**Worked example: band gap and lattice parameter a of crystals with the zinc-blende structure**

In this exercise we work with 9 crystals with the zinc-blende structure, whose band gap and lattice parameter a were computed at the HSE06 level in VASP 6.6.1. Mean atomic masses need no calculation of this kind, since they follow from the formula.

| crystal | band gap (eV) | a (Å) | mean atomic mass (u) |
|---|---|---|---|
| HgTe | 0.00 | 6.58 | 164.1 |
| InP | 1.36 | 5.91 | 72.9 |
| CdTe | 1.44 | 6.56 | 120.0 |
| CdSe | 1.48 | 6.15 | 95.7 |
| BP | 2.03 | 4.52 | 20.9 |
| CdS | 2.10 | 5.89 | 72.2 |
| BeTe | 2.64 | 5.64 | 68.3 |
| ZnS | 3.27 | 5.43 | 48.7 |
| BN | 5.79 | 3.60 | 12.4 |

If the rows are ranked by lattice parameter a and then by mean atomic mass, the two rankings are identical. Going down a group for a single element gives the series CdS 5.89 Å, CdSe 6.15 Å, CdTe 6.56 Å, along which the lattice parameter a increases at every step. Splitting the table helps. For the 3 crystals that contain tellurium, the mean lattice parameter a is 6.26 Å, and for the remaining ones it is 5.25 Å.